Below are ionisation energy and minimum direct gap for 8 films with (110) faces that contain tin. Every value comes from LDA calculations done in CP2K.

```
crystal            crystal structure                    film  ionisation energy (eV)  minimum direct gap (eV)
GeSn(110)                zinc blende         8.6 Å, H-capped                   4.314                     1.17
ZrNiSn(110)             half-Heusler                   4.3 Å                   4.388                     0.35
Sn(110)                      diamond        11.8 Å, H-capped                   4.500                     0.59
PbSnS2(110)                   P4/mmm                   5.9 Å                   4.580                     1.33
SnSe(110)                  rock salt                  12.6 Å                   4.616                     0.36
Mg2ZnSnO4(110)                     –  8 Å, Sn at the surface                   4.780                     2.61
Ti3Sn3Se2S10(110)                  –  8 Å, Se at the surface                   6.182                     0.52
TiSnS4(110)                     Imma                  10.0 Å                   6.232                     0.76
```

For this set, minimum direct gap shows no obvious dependence on ionisation energy. With almost equal ionisation energy, 4.580 eV for PbSnS2(110) and 4.616 eV for SnSe(110), the two still end up far apart in minimum direct gap, at 1.33 eV and 0.36 eV.